Calculated mean nearest-neighbour distance, elastic constant C44, shear modulus and lattice parameter c of crystals with the wurtzite structure

The table below lists the mean nearest-neighbour distance, elastic constant C44, shear modulus and lattice parameter c of 9 crystals with the wurtzite structure, calculated with MACE-MPA-0 in MACE.

| crystal | mean nearest-neighbour distance (Å) | C44 (GPa) | shear modulus (GPa) | c (Å) |
|---|---|---|---|---|
| BeO | 1.6582 | 101 | 123.4 | 4.43 |
| SiC | 1.9012 | 128 | 161.7 | 5.08 |
| GaN | 1.9621 | 84 | 102.0 | 5.25 |
| GaP | 2.3864 | 36 | 42.1 | 6.39 |
| BeTe | 2.4726 | 30 | 36.2 | 6.65 |
| GaAs | 2.4862 | 26 | 31.8 | 6.66 |
| GaSb | 2.6824 | 23 | 26.5 | 7.13 |
| HgSe | 2.7203 | 11 | 12.6 | 7.25 |
| InSb | 2.8569 | 17 | 17.9 | 7.61 |

When the crystals are arranged by lattice parameter c, their order by mean nearest-neighbour distance is reproduced in full.